The table below lists the outward shift of the neighbours, defect formation energy and maximum shift of a host atom of 17 point defects in crystals that contain silicon, calculated with SevenNet-l3i5 in SevenNet.

```
crystal	crystal structure	defect	mean outward shift of neighbours (Å)	defect formation energy (eV)	max. shift of a host atom (Å)
Si3SnO8	Cmmm	Si vacancy (site 1 of 2), cell of 23 atoms	0.2	12.90	0.30
MgZnSi2O6	R3	O vacancy (next to 1 Mg and 2 Si), cell of 39 atoms	-0.1	6.85	0.24
Al4SiO8	C2/m	O vacancy (next to 3 Al), cell of 25 atoms	-0.1	6.56	0.20
Si3N4	I-43d	N vacancy, cell of 55 atoms	-0.1	5.23	0.09
SiGeSn2O8	Immm	O vacancy (next to 1 Ge, 1 Si and 1 Sn), cell of 23 atoms	-0.2	3.50	0.76
TiSi5C6	P3m1	Ti vacancy, cell of 47 atoms	0.5	3.22	1.10
Zr2TiPtSi4	Pm	Zr vacancy (15-fold site), cell of 31 atoms	0.0	3.22	0.22
W2Si3Ge	Pm	W vacancy (next to 1 Ge and 9 Si), cell of 23 atoms	0.0	2.94	0.11
CoSi2	fluorite	Co-on-Si antisite, cell of 48 atoms	0.1	2.62	0.16
Si	diamond	Si vacancy, cell of 53 atoms	-0.2	2.24	0.23
SiGe2	Imm2	Ge vacancy (next to 4 Ge), cell of 29 atoms	-0.3	1.81	0.38
FeNiSi4	R-3m	Si vacancy (4-fold site), cell of 23 atoms	0.0	1.73	0.18
Pt2MoSi3	Pmc2_1	Mo vacancy, cell of 23 atoms	0.0	1.58	0.09
Si4Ge5Sn	Cm	Ge vacancy (site 5 of 5), cell of 29 atoms	-0.5	1.43	1.88
MoSiGe	Pmn2_1	Ge vacancy (8-fold site), cell of 23 atoms	-0.1	1.39	0.24
Si9Ge	R3m	Ge-on-Si antisite (site 3 of 9), cell of 30 atoms	0.0	0.02	0.04
SiGe4Sn	P3m1	Sn-on-Si antisite, cell of 54 atoms	0.2	-0.14	0.19
```

- The defect formation energy and the maximum shift of a host atom do not appear to be related in any clear way for these crystals.
- The 4 crystals that contain oxygen have a mean defect formation energy of 7.45 eV, compared with 2.10 eV for the others.
- The highest defect formation energy here is that of the Si vacancy in Si3SnO8, 12.90 eV, and the lowest is found for the Sn-on-Si antisite in SiGe4Sn, -0.14 eV.

The defect energies are for neutral defects, with atoms exchanged with the pure elements.